## Crystals of space group I-4: calculated shear modulus and elastic constant C12

In this example we computed the shear modulus and elastic constant C12 of 8 crystals of space group I-4. Every calculation used PET-OMAD-S and was run in UPET 0.3.1.

\begin{tabular}{lrr}
\hline
crystal & shear modulus (GPa) & C12 (GPa) \\
\hline
GeSnS4 & 10.0 & 0 \\
GaAuSiSe4 & 19.6 & 23 \\
VZn2InAs4 & 16.2 & 58 \\
Si9C & 65.3 & 64 \\
Si9Sn & 44.1 & 51 \\
HfHg2Se4 & 11.0 & 20 \\
Al2CdS4 & 22.7 & 28 \\
CdCu2SiSe4 & 24.1 & 55 \\
\hline
\end{tabular}

The highest shear modulus in the table belonged to Si9C, with 65.3 GPa, and the lowest to GeSnS4, with 10.0 GPa. Next we compared the elastic constant C12 with the shear modulus. Crystals with a higher elastic constant C12 mostly had a higher shear modulus as well, though not in every case. Not all crystals followed this. Compared with Si9Sn, VZn2InAs4 had a higher elastic constant C12, 58 GPa against 51 GPa, and still a lower shear modulus, 16.2 GPa against 44.1 GPa.